This table contains calculated values of the Young's modulus, Debye temperature and formation energy for 15 crystals of space group Cmmm. The calculations were made with LDA in VASP.

| crystal | Young's modulus (GPa) | elastic Debye temperature (K) | formation energy (eV/atom) |
|---|---|---|---|
| ZnAg3 | 95.97 | 246.1 | -0.030 |
| SiPbO4 | 161.48 | 418.8 | -1.975 |
| TiSi | 168.00 | 519.4 | -0.629 |
| Al2Co | 173.34 | 519.2 | -0.384 |
| TiPbO4 | 196.97 | 461.7 | -2.275 |
| RhIr3O8 | 281.77 | 477.4 | -1.220 |
| ZrGeO4 | 288.54 | 658.2 | -2.862 |
| HfGeO4 | 311.83 | 580.6 | -2.950 |
| NbAlO4 | 316.62 | 760.3 | -3.209 |
| SnSiO4 | 342.20 | 734.6 | -2.481 |
| HfSiO4 | 365.61 | 671.8 | -3.385 |
| TiSiO4 | 391.95 | 951.6 | -3.256 |
| WSiGe | 429.02 | 545.9 | -0.210 |
| SiGeO4 | 433.27 | 921.3 | -2.608 |
| CrWSi4 | 438.64 | 695.1 | -0.409 |

Where the Debye temperature is higher, the Young's modulus is usually higher too. An exception is NbAlO4: its Debye temperature is higher than that of WSiGe (760.3 K against 545.9 K), yet its Young's modulus is lower (316.62 GPa against 429.02 GPa).